Covered here: 7 point defects in crystals that contain oxygen, each with its change in volume per atom, density of states near the Fermi level and distance to the site's neighbours as calculated by r2SCAN+rVV10 in the unnamed plane-wave code.

```
crystal  crystal structure                      defect  change in volume (%)  DOS within 0.4 eV of the Fermi level (states/eV per atom)  mean distance to neighbours (Å)
SnO                 P4/nmm                       5% Tl                 -0.05                                                        0.1                             2.56
CoPtO2                R-3m  Zn-doped, cell of 28 atoms                  1.32                                                        0.3                             1.99
SrCu2O3               Cmmm   F-doped, cell of 36 atoms                  0.55                                                        0.3                             2.08
Ti2O             CdI2 type   N-doped, cell of 27 atoms                  0.17                                                        0.4                             2.09
VO2               P4_2/mnm  Sn-doped, cell of 24 atoms                  3.19                                                        0.4                             2.04
BaRuO3            P6_3/mmc  Sb-doped, cell of 30 atoms                  2.31                                                        0.6                             1.99
RuO2              P4_2/mnm  Mo-doped, cell of 24 atoms                  1.28                                                        0.6                             1.93
```

Distance to the site's neighbours and density of states near the Fermi level tend to move in opposite directions here: where the distance to the site's neighbours is larger, the density of states near the Fermi level is usually lower. N-doped Ti2O and Zn-doped CoPtO2 run against this tendency: N-doped Ti2O has the larger distance to the site's neighbours of the two (2.09 Å against 1.99 Å), yet its density of states near the Fermi level is higher (0.4 states/eV per atom against 0.3 states/eV per atom). At 2.56 Å, the distance to the site's neighbours of SnO with 5% Tl is the largest listed. Mo-doped RuO2 sits at the other end with 1.93 Å.